**Formation energy and band gap for a set of crystals of space group Ama2**

The formation energy and band gap listed here for 6 crystals of space group Ama2 are calculated values. We obtained them with r2SCAN in GPAW 26.7.0. The column with the mean atomic mass was not calculated. It is simply worked out from the chemical formula.

| crystal | formation energy (eV/atom) | band gap (eV) | mean atomic mass (u) |
|---|---|---|---|
| Ag2GePbS4 | -0.422 | 1.7 | 78 |
| Ag2GePbSe4 | -0.347 | 1.2 | 101 |
| CdCu2SnTe4 | -0.267 | 0.0 | 109 |
| Zn2SiSnAs4 | -0.216 | 0.0 | 72 |
| Ag2GePbTe4 | -0.166 | 0.8 | 126 |
| ZnBePb2As4 | -0.111 | 0.0 | 99 |

- Down one group of the periodic table, with everything else unchanged, the band gap falls step by step: Ag2GePbS4 1.7 eV, Ag2GePbSe4 1.2 eV, Ag2GePbTe4 0.8 eV.
- The formation energy and the band gap mostly move in opposite directions: a higher formation energy usually comes with a smaller band gap.
- Compare Ag2GePbTe4 with CdCu2SnTe4. Although Ag2GePbTe4 has the higher formation energy (-0.166 eV/atom, against -0.267 eV/atom), its band gap of 0.8 eV is larger than the 0.0 eV of CdCu2SnTe4.

Some of the crystals listed exist only on paper. Calculations like these do not show which of them can be made.